Table of elastic constant C11, elastic constant C13 and maximum zone-centre phonon frequency without LO shift for crystals that contain cadmium

This table collects calculated values of elastic constant C11, elastic constant C13 and maximum zone-centre phonon frequency without LO shift for 16 crystals that contain cadmium. The calculations used SevenNet-0 as implemented in SevenNet. Such calculations cannot establish that all of these crystals can be made. Some of them have only been described on paper.

| crystal | C11 (GPa) | C13 (GPa) | max. phonon at Γ, no LO shift (cm⁻¹) |
|---|---|---|---|
| MgZrCdGeO6 (R3) | 281.49 | 109 | 701.87 |
| Cd3PbS4 (R3m) | 52.77 | 32 | 269.36 |
| MgZn5Cd2Te8 (P3m1) | 57.91 | 27 | 261.52 |
| ZnCd2O3 (P-6m2) | 138.14 | 92 | 457.13 |
| Cd6TeSeS4 (P3m1) | 63.79 | 34 | 264.55 |
| Ti2MnCdO6 (R3) | 253.68 | 95 | 645.45 |
| Ba3V2CdO9 (P-3m1) | 188.99 | 78 | 760.66 |
| ZnCd2HgS4 (P3m1) | 75.02 | 38 | 290.10 |
| Mg2Cd2TeSe3 (P3m1) | 60.00 | 30 | 283.00 |
| CdSiCS (P3m1) | 185.50 | 78 | 673.16 |
| Cd4Ag5 (I4/mmm) | 90.34 | 65 | 121.57 |
| CaLi4CdGe2 (R-3m) | 66.98 | 20 | 357.91 |
| ZnCdO2 (P-4m2) | 161.99 | 104 | 463.75 |
| CeCdCuO4 (I4mm) | 233.81 | 53 | 464.25 |
| Zn3CdHgS5 (R3m) | 92.42 | 40 | 302.96 |
| ZnCd4O5 (R-3m) | 188.70 | 110 | 425.68 |

The maximum zone-centre phonon frequency without LO shift and the elastic constant C11 mostly rise together in this table. One exception is Mg2Cd2TeSe3. Its maximum zone-centre phonon frequency without LO shift of 283.00 cm⁻¹ exceeds the 121.57 cm⁻¹ of Cd4Ag5, but its elastic constant C11 (60.00 GPa) is lower than that of Cd4Ag5 (90.34 GPa). The tendency also fails for Ba3V2CdO9 and Ti2MnCdO6. The maximum zone-centre phonon frequency without LO shift is higher for Ba3V2CdO9 (760.66 cm⁻¹) than for Ti2MnCdO6 (645.45 cm⁻¹). The elastic constant C11, by contrast, is lower for Ba3V2CdO9 (188.99 GPa) than for Ti2MnCdO6 (253.68 GPa).